**Results for crystals of space group R3m that contain selenium: maximum zone-centre phonon frequency without LO shift, effective hole mass and c-axis lattice thermal conductivity at 300 K**

Every value in the table below is a calculated one: the unnamed code was used with r2SCAN to obtain the maximum zone-centre phonon frequency without LO shift, effective hole mass and c-axis lattice thermal conductivity at 300 K of 9 crystals of space group R3m that contain selenium.

```
crystal      max. phonon at Γ, no LO shift (cm⁻¹)  hole mass (mₑ)  c-axis lattice thermal conductivity at 300 K (W/(m K))
Zn3BeSeS3                                  482.19            0.47                                                   16.86
Zn3CdSeS3                                  309.54            0.41                                                   11.15
Zn5Cd2Se7                                  239.96            0.40                                                    4.27
Zn3HgSeS3                                  302.36            0.34                                                    3.95
MgCd4Te3Se2                                300.61            0.30                                                    3.03
ZnCd4Te3Se2                                215.34            0.27                                                    3.19
Zn5Te2Se3                                  235.60            0.27                                                    8.10
Zn5Te4Se                                   220.64            0.25                                                    8.92
Cd5Te4Se                                   182.80            0.22                                                    4.30
```

The maximum zone-centre phonon frequency without LO shift follows the effective hole mass fairly well here. In most pairs of crystals, the one with the larger effective hole mass also has the higher maximum zone-centre phonon frequency without LO shift. Look at Zn5Cd2Se7 and Zn3HgSeS3 to see that the rule is not strict: Zn5Cd2Se7 has a larger effective hole mass (0.40 mₑ against 0.34 mₑ), but a lower maximum zone-centre phonon frequency without LO shift (239.96 cm⁻¹ against 302.36 cm⁻¹). Taking the mean effective hole mass of the 5 crystals that contain tellurium gives 0.26 mₑ, and the same mean for all the others gives 0.41 mₑ.